### Young's modulus, lattice parameter a and bulk modulus of crystals of the Cu3Au type

The table lists Young's modulus, lattice parameter a and bulk modulus for 12 crystals of the Cu3Au type, all calculated with PET-MAD-S 1.6 in UPET.

| crystal | Young's modulus (GPa) | a (Å) | bulk modulus (GPa) |
|---|---|---|---|
| SrBi3 | 26.42 | 5.047 | 46 |
| YSn3 | 27.95 | 4.699 | 56 |
| NaPb3 | 31.59 | 4.897 | 33 |
| ThY3 | 47.31 | 5.065 | 35 |
| ThSc3 | 55.12 | 4.744 | 56 |
| Au3Pt | 90.29 | 4.093 | 137 |
| AuPd3 | 105.66 | 3.970 | 157 |
| LaPd3 | 115.25 | 4.198 | 105 |
| CdPt3 | 141.21 | 4.009 | 180 |
| Pd3Sn | 142.59 | 4.005 | 134 |
| Al3Rh | 166.20 | 3.827 | 134 |
| CuIr3 | 288.61 | 3.807 | 266 |

CuIr3 has the highest bulk modulus, at 266 GPa. NaPb3 has the lowest, at 33 GPa. There is a general tendency here for a higher bulk modulus to go with a smaller lattice parameter a. CdPt3 goes against this: its bulk modulus is higher than that of Al3Rh (180 GPa against 134 GPa), yet its lattice parameter a of 4.009 Å is larger than the 3.827 Å of Al3Rh.